Each row of the table is one of 14 crystals of space group R3m. The columns give the elastic constant C33, elastic constant C13 and maximum zone-centre phonon frequency without LO shift. All entries were obtained with SevenNet-0 in SevenNet 0.13.0.

\begin{tabular}{lrrr}
\hline
crystal & C33 (GPa) & C13 (GPa) & max. phonon at Γ, no LO shift (cm⁻¹) \\
\hline
YAlO3 & 273.7 & 140.44 & 676.0 \\
MgScGaO4 & 217.0 & 105.80 & 642.1 \\
AlInSbN & 70.4 & 42.79 & 582.6 \\
HfMoCN & 253.9 & 157.25 & 528.6 \\
LuYO2F2 & 187.6 & 94.43 & 472.6 \\
CoNi2RuSi8 & 200.7 & 148.20 & 376.4 \\
Al2SbAs & 99.5 & 37.95 & 313.5 \\
GaAlAs2 & 111.4 & 38.19 & 293.2 \\
YAgSeO & 75.4 & 53.34 & 289.6 \\
VSn3TeS7 & 60.8 & 21.10 & 277.0 \\
AlGa2InSb4 & 64.5 & 30.26 & 273.3 \\
Ge9Pb & 58.8 & 35.09 & 207.0 \\
ZnCuSe2 & 85.7 & 46.25 & 191.2 \\
In2Pd & 123.8 & 78.39 & 162.9 \\
\hline
\end{tabular}

The highest elastic constant C33 in the table belongs to YAlO3, with 273.7 GPa. The lowest belongs to Ge9Pb, with 58.8 GPa. Where the elastic constant C13 is higher, the elastic constant C33 is mostly higher too. Compare YAgSeO with GaAlAs2. YAgSeO has the higher elastic constant C13 of the two, 53.34 GPa against 38.19 GPa. Its elastic constant C33 is still lower, 75.4 GPa against 111.4 GPa. This pair is an exception. A further exception involves AlInSbN and Al2SbAs. The elastic constant C13 is 42.79 GPa for AlInSbN and 37.95 GPa for Al2SbAs. So AlInSbN has the higher elastic constant C13. Its elastic constant C33 of 70.4 GPa is nevertheless lower than the 99.5 GPa of Al2SbAs. Split the table into the 4 crystals that contain oxygen and the others. The mean elastic constant C33 is 188.4 GPa in the first group. It is 113.0 GPa in the second.